# Crystals that contain oxygen compared by band gaps

Calculations with LDA in Elk 10.4.9 gave the band gaps of the 13 crystals that contain oxygen in this table. The structures had been relaxed beforehand with a different method, PBE. The mean atomic mass is not a calculated result. It follows from the formula.

| crystal | band gap (eV) | mean atomic mass (u) |
|---|---|---|
| BaSrI2O (Ima2) | 2.977 | 99 |
| EuO (rock salt) | 0.000 | 84 |
| InAgO (P4/mmm) | 0.000 | 80 |
| HfO2 (I4_1/amd) | 4.242 | 70 |
| HfO2 (P4_2/nmc) | 4.478 | 70 |
| SrSnO3 (cubic perovskite) | 0.779 | 51 |
| BaTiO3 (P4mm) | 1.724 | 47 |
| LaScO3 (P3m1) | 3.375 | 46 |
| LiInO (P4/mmm) | 0.000 | 46 |
| CaSnO3 (cubic perovskite) | 1.173 | 41 |
| Zr2NbO6 (P-3m1) | 0.000 | 41 |
| MgZnAl4O8 (F-43m) | 4.244 | 23 |
| Li6BrClO2 (P4/mmm) | 4.406 | 19 |

Here the band gap does not follow the mean atomic mass in any clear pattern.